**Point defects in crystals that contain silicon: calculated maximum shift of a host atom, defect formation energy and density of states near the Fermi level**

We report the maximum shift of a host atom, defect formation energy and density of states near the Fermi level of 14 point defects in crystals that contain silicon, calculated at the PBEsol level with the unnamed plane-wave code.

<table>
<tr><th>crystal</th><th>crystal structure</th><th>defect</th><th>max. shift of a host atom (Å)</th><th>defect formation energy (eV)</th><th>DOS within 0.4 eV of the Fermi level (states/eV per atom)</th></tr>
<tr><td>TiTaSi4</td><td>Amm2</td><td>Si-on-Ti antisite, cell of 30 atoms</td><td>0.139</td><td>3.755</td><td>0.361</td></tr>
<tr><td>TiPd5Si</td><td>P4/mmm</td><td>Pd vacancy (11-fold site), cell of 27 atoms</td><td>0.077</td><td>2.295</td><td>0.552</td></tr>
<tr><td>Ni3PtSi4</td><td>Amm2</td><td>Si vacancy (6-fold site), cell of 31 atoms</td><td>0.109</td><td>1.438</td><td>0.216</td></tr>
<tr><td>Si4GeC</td><td>P3m1</td><td>O interstitial, cell of 25 atoms</td><td>0.414</td><td>-3.011</td><td>0.109</td></tr>
<tr><td>TiNbSi4</td><td>F222</td><td>Ti-on-Nb antisite, cell of 36 atoms</td><td>0.044</td><td>-0.082</td><td>0.280</td></tr>
<tr><td>TiWSi3C5</td><td>P3m1</td><td>C vacancy (next to 1 Si and 3 Ti), cell of 39 atoms</td><td>0.178</td><td>1.254</td><td>0.345</td></tr>
<tr><td>NiPdSi4</td><td>R-3m</td><td>C interstitial, cell of 25 atoms</td><td>0.524</td><td>2.585</td><td>0.293</td></tr>
<tr><td>Ti2NbSi2</td><td>P4/mbm</td><td>Nb vacancy, cell of 29 atoms</td><td>0.054</td><td>3.658</td><td>0.603</td></tr>
<tr><td>Ti3TaSi8</td><td>Cm</td><td>C interstitial, cell of 25 atoms</td><td>0.258</td><td>2.481</td><td>0.366</td></tr>
<tr><td>Zr2WSi2</td><td>P4/mbm</td><td>Si vacancy, cell of 29 atoms</td><td>0.090</td><td>3.674</td><td>0.461</td></tr>
<tr><td>W2MoSi4Ge2</td><td>Cm</td><td>Mo-on-Ge antisite (next to 3 Ge, 3 Mo, 2 Si and 2 W), cell of 27 atoms</td><td>0.071</td><td>2.583</td><td>0.305</td></tr>
<tr><td>TaSi3C4</td><td>Cm</td><td>Si vacancy (site 1 of 3), cell of 23 atoms</td><td>0.161</td><td>2.100</td><td>0.306</td></tr>
<tr><td>ThRhSi3</td><td>I4mm</td><td>Si-on-Rh antisite, cell of 25 atoms</td><td>0.101</td><td>3.747</td><td>0.480</td></tr>
<tr><td>Si5Sn3</td><td>P1</td><td>Si vacancy (site 1 of 5), cell of 31 atoms</td><td>0.922</td><td>0.170</td><td>0.195</td></tr>
</table>

The defect formation energy ranges from -3.011 eV for the O interstitial in Si4GeC to 3.755 eV for the Si-on-Ti antisite in TiTaSi4. As a general tendency, the density of states near the Fermi level is higher in crystals whose defect formation energy is higher. An exception appears for the Si-on-Ti antisite in TiTaSi4 and the Pd vacancy in TiPd5Si, where the Si-on-Ti antisite in TiTaSi4 has the higher defect formation energy (3.755 eV against 2.295 eV) but a lower density of states near the Fermi level (0.361 states/eV per atom against 0.552 states/eV per atom). Likewise, the C interstitial in NiPdSi4 combines a higher defect formation energy than the C vacancy in TiWSi3C5 (2.585 eV compared with 1.254 eV) with a density of states near the Fermi level that is lower (0.293 states/eV per atom compared with 0.345 states/eV per atom). The mean defect formation energy comes to 0.114 eV across the 3 crystals that contain carbon, and to 2.391 eV across the others.

We consider neutral defects only, and their energies assume atoms are exchanged with the pure elements.